### Computed volume per atom and density of crystals of space group P6_3/mmc that contain oxygen

Here we have 7 crystals of space group P6_3/mmc that contain oxygen, and for each of them the volume per atom and density as calculated with SevenNet-0. The calculations were run in SevenNet 0.13.0.

```json
[
  {"crystal": "LaAuO2", "volume per atom (Å³)": 19.727, "density (g/cm³)": 7.742},
  {"crystal": "Zn2In2O5", "volume per atom (Å³)": 13.480, "density (g/cm³)": 6.028},
  {"crystal": "Ba3SrNb2O9", "volume per atom (Å³)": 17.302, "density (g/cm³)": 5.307},
  {"crystal": "Zn2Al2O5", "volume per atom (Å³)": 10.576, "density (g/cm³)": 4.618},
  {"crystal": "KSmO2", "volume per atom (Å³)": 20.326, "density (g/cm³)": 4.523},
  {"crystal": "AlAgO2", "volume per atom (Å³)": 11.415, "density (g/cm³)": 6.068},
  {"crystal": "Zn2Ga2O5", "volume per atom (Å³)": 11.384, "density (g/cm³)": 5.676}
]
```

No crystal in the table exceeds KSmO2 in volume per atom, which reaches 20.326 Å³ there, and none falls below Zn2Al2O5, at 10.576 Å³. Between the volume per atom and the density there is no clear relation in this table. It is worth writing down the relation used throughout. The density is the mean atomic mass divided by the volume per atom, and with u and Å³ as units, multiplying by 1.6605 yields g/cm³.